**Crystals that contain oxygen: effective electron mass, density, mean nearest-neighbour distance and formation energy**

What follows is a table of 8 crystals that contain oxygen. The effective electron mass, density, mean nearest-neighbour distance and formation energy given for each were calculated in VASP 6.6.1 with PBEsol+D3(BJ).

<table>
<tr><th>crystal</th><th>electron mass (mₑ)</th><th>density (g/cm³)</th><th>mean nearest-neighbour distance (Å)</th><th>formation energy (eV/atom)</th></tr>
<tr><td>Mg3ZnSn2O8 (R-3m)</td><td>0.24</td><td>5.354</td><td>2.00</td><td>-2.22</td></tr>
<tr><td>MgIn4CdO8 (F-43m)</td><td>0.20</td><td>6.516</td><td>2.12</td><td>-1.78</td></tr>
<tr><td>LaAlO3 (cubic perovskite)</td><td>0.51</td><td>6.758</td><td>2.03</td><td>-3.54</td></tr>
<tr><td>AlSbO3 (cubic perovskite)</td><td>0.15</td><td>6.487</td><td>2.00</td><td>-2.08</td></tr>
<tr><td>Mg3ZnSi2O8 (R-3m)</td><td>0.36</td><td>4.105</td><td>1.78</td><td>-2.74</td></tr>
<tr><td>SiO2 (I-4)</td><td>0.56</td><td>2.139</td><td>1.62</td><td>-2.88</td></tr>
<tr><td>SiGeSn2O8 (Immm)</td><td>0.23</td><td>6.261</td><td>1.86</td><td>-2.05</td></tr>
<tr><td>Mg3ZnGe2O8 (R-3m)</td><td>0.29</td><td>4.842</td><td>1.87</td><td>-2.28</td></tr>
</table>

As a broad tendency, the crystals with the higher formation energy are those with the smaller effective electron mass, but the tendency admits exceptions. MgIn4CdO8 is an exception: its formation energy is higher than that of AlSbO3 (-1.78 eV/atom against -2.08 eV/atom), yet its effective electron mass is larger, 0.20 mₑ against 0.15 mₑ.